Calculations with PET-MAD-S 1.6 in UPET provide the distance to the site's neighbours and change in volume per atom of the 10 point defects in crystals that contain scandium compiled below.

\begin{tabular}{lrrrr}
\hline
crystal & crystal structure & defect & mean distance to neighbours (Å) & change in volume (\%) \\
\hline
Sc2Al3GaN6 & Amm2 & C-doped, cell of 24 atoms & 2.1221 & 0.74 \\
Sc4InN5 & I4/m & Al-doped, cell of 40 atoms & 2.1531 & -1.81 \\
Sc3GaIn2N6 & P3m1 & Ti-doped, cell of 36 atoms & 2.1620 & -0.99 \\
ScZr2CN2 & P3m1 & 25\% Nb & 2.2622 & -2.40 \\
ScN & rock salt & 12.5\% O & 2.2676 & -0.24 \\
YSc5N6 & P-3m1 & 4.17\% O & 2.3047 & -0.06 \\
Sr2ScBiO6 & R-3 & Ba-doped, cell of 40 atoms & 2.6401 & 0.89 \\
ScTe & NiAs type & 12.5\% S, +1\% biaxial strain in the (0001) plane & 2.6611 & -2.34 \\
ScNi2 & cubic Laves & 12.5\% Hf & 2.8637 & -0.03 \\
Sc3InN & Pm-3m & 12.5\% Pb & 3.1734 & 0.15 \\
\hline
\end{tabular}

In this set, distance to the site's neighbours and change in volume per atom do not appear to be related in any clear way. C-doped Sc2Al3GaN6 and Ti-doped Sc3GaIn2N6 have nearly the same distance to the site's neighbours (2.1221 Å and 2.1620 Å), but their change in volume per atom differs clearly: 0.74 % against -0.99 %. The change in volume per atom of Ba-doped Sr2ScBiO6, 0.89 %, is the largest change in volume per atom in the set. At the other end lies ScZr2CN2 with 25% Nb, with -2.40 %.